Calculations with PET-OMat-S in UPET gave the substitution energy, change in volume per atom and distance to the site's neighbours of 11 zinc-doped crystals that contain aluminium, which are collected in this table.

```
crystal       crystal structure                      defect  substitution energy (eV)  change in volume (%)  mean distance to neighbours (Å)
AlIn2Sb2As                 P3m1  Zn-doped, cell of 24 atoms                     0.199                  −2.2                            2.602
AlInAs2                   P-4m2  Zn-doped, cell of 32 atoms                     0.231                  −1.5                            2.495
MgAl4                       P-1  Zn-doped, cell of 35 atoms                    −0.050                  −1.1                            2.890
SrAl4                    I4/mmm  Zn-doped, cell of 25 atoms                    −0.070                  −0.6                            2.645
Al2In3Sb3As2                R3m  Zn-doped, cell of 30 atoms                     0.276                  −0.5                            2.659
AlSb                zinc blende  Zn-doped, cell of 32 atoms                     0.366                  −0.1                            2.659
Al3Ru2                   I4/mmm  Zn-doped, cell of 25 atoms                     1.333                   0.0                            2.793
Al8SbAs7                     C2  Zn-doped, cell of 32 atoms                     0.790                   0.0                            2.515
TiNbAl2Ru4               P4/mmm  Zn-doped, cell of 32 atoms                     1.737                   0.1                            2.668
Al4CuIr                    I422  Zn-doped, cell of 24 atoms                     0.444                   0.4                            3.013
AlBN2                     P-4m2  Zn-doped, cell of 32 atoms                     3.543                   0.7                            1.955
```

Crystals with a larger change in volume per atom mostly had a higher substitution energy as well. One counterexample was Zn-doped SrAl4, whose change in volume per atom of −0.6 % was larger than that of Zn-doped AlIn2Sb2As, at −2.2 %. Its substitution energy, −0.070 eV, was nevertheless lower than the 0.199 eV found for Zn-doped AlIn2Sb2As. Another exception concerned Zn-doped Al4CuIr and Zn-doped Al3Ru2. Although Zn-doped Al4CuIr had the larger change in volume per atom, at 0.4 % against 0.0 %, its substitution energy was lower, at 0.444 eV against 1.333 eV for Zn-doped Al3Ru2. No crystal in the table had a change in volume per atom above that of Zn-doped AlBN2, which was 0.7 %, or below that of Zn-doped AlIn2Sb2As, which was −2.2 %. A mean change in volume per atom of −1.4 % was found for the 3 crystals that contain indium, compared with −0.1 % for the remaining ones.

The defects carried no charge. Their energies referred to exchange of atoms with the pure elements.